Distance to the site's neighbours, change in volume per atom and density of states near the Fermi level across a set of point defects in crystals that contain silicon

The entries of the following table give the distance to the site's neighbours, change in volume per atom and density of states near the Fermi level of 13 point defects in crystals that contain silicon, as computed with HSE12 in the unnamed code.

| crystal | crystal structure | defect | mean distance to neighbours (Å) | change in volume (%) | DOS within 0.4 eV of the Fermi level (states/eV per atom) |
|---|---|---|---|---|---|
| Si2Ge9C | P3m1 | Bi-doped, cell of 36 atoms | 2.677 | 2.624 | 0.085 |
| RuSi | CsCl type | In-doped, cell of 32 atoms | 2.613 | 1.975 | 0.094 |
| WSi2 | I4/mmm | Sc-doped, cell of 27 atoms | 2.661 | 1.800 | 0.132 |
| TiTa2Si2 | P4/mbm | Al-doped, cell of 30 atoms | 2.624 | 0.630 | 0.190 |
| NiSi | P2_13 | Bi-doped, cell of 32 atoms | 2.810 | 7.317 | 0.198 |
| AlCo2Si2 | P-3m1 | Zn-doped, cell of 45 atoms | 2.373 | 0.148 | 0.230 |
| Hf2Ni2Si3 | Cmcm | As-doped, cell of 28 atoms | 2.391 | 0.608 | 0.246 |
| TiCoSi | P-62m | Ni-doped, cell of 27 atoms | 2.610 | 0.269 | 0.260 |
| Sc2AlSi2 | P4/mbm | Tl-doped, cell of 30 atoms | 2.744 | 1.517 | 0.260 |
| Zr5Si3 | P6_3/mcm | Nb-doped, cell of 32 atoms | 2.765 | −0.871 | 0.338 |
| Mo5Si3 | I4/mcm | 10% V | 2.479 | −1.260 | 0.374 |
| BaSi2 | P6/mmm | Ca-doped, cell of 36 atoms | 3.405 | −1.209 | 0.419 |
| Hf3Si2 | P4/mbm | Sb-doped, cell of 30 atoms | 2.838 | 1.635 | 0.426 |

In these crystals, a higher density of states near the Fermi level generally goes along with a smaller change in volume per atom. A counterexample is provided by Sb-doped Hf3Si2, whose density of states near the Fermi level of 0.426 states/eV per atom is higher than the 0.230 states/eV per atom of Zn-doped AlCo2Si2, while its change in volume per atom of 1.635 % is larger than that of Zn-doped AlCo2Si2, which is 0.148 %. The two ends of the range in density of states near the Fermi level are marked by Sb-doped Hf3Si2, with 0.426 states/eV per atom, and by Bi-doped Si2Ge9C, with 0.085 states/eV per atom.